## Calculated densities of states near the Fermi level of crystals that contain calcium

Below we give the densities of states near the Fermi level for 14 crystals that contain calcium, as calculated with WC in GPAW. The geometries stem from an earlier relaxation at the r2SCAN level. We derive the mean atomic mass from each formula, independently of the calculations.

<table>
<tr><th>crystal</th><th>structure</th><th>mean atomic mass (u)</th><th>DOS within 0.2 eV of the Fermi level (states/eV per atom)</th></tr>
<tr><td>CaZn2Sb2</td><td>P-3m1</td><td>82.9</td><td>0.04</td></tr>
<tr><td>CaAg2Ge2</td><td>I4/mmm</td><td>80.2</td><td>0.30</td></tr>
<tr><td>CaFeSbF</td><td>P4/nmm</td><td>59.2</td><td>0.31</td></tr>
<tr><td>CaGe2</td><td>rutile</td><td>61.8</td><td>0.32</td></tr>
<tr><td>CaPd2As2</td><td>I4/mmm</td><td>80.6</td><td>0.38</td></tr>
<tr><td>Ca2NbO4</td><td>I4/mmm</td><td>33.9</td><td>0.39</td></tr>
<tr><td>Ca3Hf3Si2C2</td><td>P-4m2</td><td>73.6</td><td>0.49</td></tr>
<tr><td>Ca3Hf3Ge2C2</td><td>P-4m2</td><td>82.5</td><td>0.49</td></tr>
<tr><td>CaFeAsF</td><td>P4/nmm</td><td>47.5</td><td>0.50</td></tr>
<tr><td>Ca3Hf3Pb2C2</td><td>P-4m2</td><td>109.4</td><td>0.55</td></tr>
<tr><td>CaHg</td><td>CsCl type</td><td>120.3</td><td>0.61</td></tr>
<tr><td>Ca4AlBi</td><td>P4mm</td><td>66.0</td><td>0.73</td></tr>
<tr><td>Ba2CaN2</td><td>I4/mmm</td><td>68.6</td><td>0.86</td></tr>
<tr><td>Ca3Hf3Cd2C2</td><td>P-4m2</td><td>90.5</td><td>0.86</td></tr>
</table>

Across the table, the density of states near the Fermi level gives no clear indication of the mean atomic mass.